### Crystals that contain zirconium: density and volume per atom

For this table we took 9 crystals that contain zirconium and ran LDA calculations in VASP 6.6.1 to get their density and volume per atom. We did not compute the mean atomic mass. We just read it off the chemical formula.

```
crystal,density (g/cm³),mean atomic mass (u),volume per atom (Å³)
ZrOs (CsCl type),13.90,140.73,16.8
ZrSn2 (Fddd),8.40,109.55,21.7
ZrIn (P4/mmm),8.28,103.02,20.7
ZrSe2 (CdI2 type),5.89,83.06,23.4
Zr2SbN (P4/mmm),7.18,79.55,18.4
ZrAs5 (F-43m),6.95,77.64,18.5
ZrCu2 (P4/mmm),5.66,72.77,21.4
ZrB (P4/mmm),5.23,51.02,16.2
ZrB2 (P6/mmm),6.31,37.61,9.9
```

ZrOs stood out with the highest density of the set, 13.90 g/cm³, and ZrB with the lowest density, 5.23 g/cm³. On the whole, mean atomic mass and density moved together here. Where the mean atomic mass was higher, the density was mostly higher.

ZrSe2 and ZrAs5 were among the cases that broke the trend. With 83.06 u, ZrSe2 had a mean atomic mass that was higher than the 77.64 u of ZrAs5, and still its density of 5.89 g/cm³ was lower than the 6.95 g/cm³ of ZrAs5. The atoms of ZrSe2 were heavier than those of ZrAs5, yet ZrSe2 came out less dense. That was because each atom occupied more volume, 23.4 Å³ compared with 18.5 Å³.

The densities from LDA were probably slightly high, since LDA usually gives volumes slightly smaller than measured.